The table below contains 20 crystals that contain platinum. For each of them it gives the shear modulus and bulk modulus, which were calculated with SevenNet-0 using SevenNet 0.13.0.

```
crystal         structure  shear modulus (GPa)  bulk modulus (GPa)
PtRhRu2              P3m1                51.33              261.64
Ni2AuPtSi4             Pm                23.13              134.86
TiPtGe       half-Heusler                21.70              140.80
In4Pt               Im-3m                 8.18               68.41
HfCoPtSi2           I-4m2                37.17              217.57
PtIrO4               Cmmm                50.88              232.40
CoPt               P4/mmm                69.18              212.62
HoPtBi           P4_2/mmc                20.97               91.38
Al4NiPtIr2             Pm                34.56              174.47
CoNi2Pt              Pmmm                69.72              242.77
Co2NiPtSi4             Pm                54.63              175.20
PtSi                 Pnma                28.05              149.15
MnFeCoPt             Pmmm                63.70              204.14
PdPtSiGe           Pmc2_1                13.34              131.27
CoPtSiGe               Pm                40.62              154.42
Pd2Pt2Si3Ge            Pm                22.52              137.41
Fe2Ni2PdPt3          Pmm2                58.37              180.09
AgPtMo2              Pmm2                36.93              229.47
NiCu2Pt              P3m1                53.70              172.66
Co2Pt2Si3Ge            Pm                42.79              161.82
```

In most cases, a crystal whose bulk modulus is higher also has a shear modulus that is higher, although there are exceptions. Not every pair follows the trend. AgPtMo2, whose bulk modulus is higher than that of NiCu2Pt (229.47 GPa versus 172.66 GPa), has a shear modulus of 36.93 GPa, which is lower than the 53.70 GPa found for NiCu2Pt. A further exception is PtRhRu2 compared with CoPt: PtRhRu2 has the higher bulk modulus (261.64 GPa against 212.62 GPa), yet its shear modulus of 51.33 GPa is lower than the 69.18 GPa found for CoPt. PtRhRu2 has the highest bulk modulus in this set, 261.64 GPa, while In4Pt has the lowest, 68.41 GPa.